**Films with (001) faces compared by mean nearest-neighbour distance, density of states near the Fermi level, work function and band gap**

The table below lists the mean nearest-neighbour distance, density of states near the Fermi level, work function and band gap of 6 films with (001) faces. I calculate all values with r2SCAN+D3(BJ) in the unnamed plane-wave code.

```
crystal        crystal structure                    film  mean nearest-neighbour distance (Å)  DOS within 0.2 eV of the Fermi level (states/eV per atom)  work function (eV)  band gap (eV)
TaAlSi(001)                    –  8 Å, Al at the surface                                2.664                                                        0.2                 3.1            0.0
TaSi2(001)                     –  8 Å, Si at the surface                                2.535                                                        0.4                 4.1            0.0
TiSi2(001)                  Fddd                  10.6 Å                                2.510                                                        0.5                 3.7            0.0
InAu3Sb2(001)             I4/mmm                   8.6 Å                                2.748                                                        0.4                 4.6            0.0
Ti2AlO5(001)                Cmcm                  14.5 Å                                1.854                                                        0.5                 3.2            0.0
TaSiGe(001)                    –  8 Å, Ge at the surface                                2.645                                                        0.5                 4.2            0.0
```

Crystals with a larger mean nearest-neighbour distance mostly have a lower density of states near the Fermi level, though not without exception. Against this tendency, InAu3Sb2(001) has a larger mean nearest-neighbour distance than TaAlSi(001) (2.748 Å against 2.664 Å) and yet a higher density of states near the Fermi level (0.4 states/eV per atom against 0.2 states/eV per atom).